Calculated density and lattice parameter a of crystals of space group P2 that contain silicon

The following table gathers 9 crystals of space group P2 that contain silicon. For each of them, the density and lattice parameter a were obtained by calculation with PET-MAD-S 1.6 in UPET.

```
crystal      density (g/cm³)  a (Å)
ZrTaWSi6                7.91  4.729
TaVSi4                  7.13  4.629
TaVMoSi6                6.88  4.621
ZrVMoSi6                5.36  4.694
ZrTiV4Si12              4.71  4.624
HfSiO4                  4.55  5.561
ZrHfSiO6                3.52  5.686
TiSi3Sn2O12             3.40  5.766
ZrSiGeO6                2.93  5.299
```

Crystals with a higher density tend to have a smaller lattice parameter a, though the rule is not without exceptions. Compare ZrTaWSi6 with ZrTiV4Si12. The density is 7.91 g/cm³ for ZrTaWSi6 and 4.71 g/cm³ for ZrTiV4Si12, so that of ZrTaWSi6 is higher. Even so, the lattice parameter a of ZrTaWSi6, 4.729 Å, is larger than that of ZrTiV4Si12, 4.624 Å. The comparison of ZrHfSiO6 with ZrSiGeO6 likewise runs against the trend. The density of ZrHfSiO6 is higher (3.52 g/cm³ versus 2.93 g/cm³), but its lattice parameter a of 5.686 Å is larger than the 5.299 Å of ZrSiGeO6. Of all the crystals in the table, TiSi3Sn2O12 has the largest lattice parameter a, 5.766 Å, and TaVMoSi6 the smallest, 4.621 Å.